Change in volume per atom and substitution energy of selected arsenic-doped crystals

Using PET-OMat-S+D3(BJ) within UPET, we calculated the change in volume per atom and substitution energy of 9 arsenic-doped crystals. The results are collected in the table.

| crystal | crystal structure | defect | change in volume (%) | substitution energy (eV) |
|---|---|---|---|---|
| WSeS | P3m1 | As-doped, cell of 36 atoms | 0.237 | 1.7 |
| Mo2SeS3 | P3m1 | As-doped, cell of 24 atoms | -0.083 | 1.6 |
| InSe | R3m | As-doped, cell of 28 atoms | -0.168 | 1.3 |
| Ga2SeS | P6_3mc | As-doped, −1.5% biaxial strain in the (0001) plane, cell of 32 atoms | -0.201 | 1.8 |
| MoSe2 | R3m | As-doped, −0.75% biaxial strain in the (0001) plane, cell of 36 atoms | -0.329 | 1.1 |
| GaIn3TeSe3 | P3m1 | As-doped, cell of 32 atoms | -0.569 | 1.0 |
| BiSbSe2Br2 | P2_1/m | As-doped, cell of 24 atoms | -1.034 | 1.1 |
| GaTlTeSe | P-6m2 | As-doped, cell of 32 atoms | -1.556 | 0.9 |
| Sb2TeSe2 | R-3m | As-doped, cell of 35 atoms | -1.945 | 0.7 |

Of all entries, As-doped WSeS shows the largest change in volume per atom, 0.237 %, whereas the change in volume per atom of As-doped Sb2TeSe2, -1.945 %, is the smallest. The substitution energy generally follows the change in volume per atom, being higher in crystals whose change in volume per atom is larger. A counterexample is given by As-doped Mo2SeS3 and As-doped Ga2SeS. With a change in volume per atom of -0.083 %, As-doped Mo2SeS3 exceeds As-doped Ga2SeS (-0.201 %) in this respect, but its substitution energy, 1.6 eV, is lower than the 1.8 eV found for As-doped Ga2SeS.

Only neutral defects are treated, and the energies are referenced to the pure elements as the source and sink of exchanged atoms.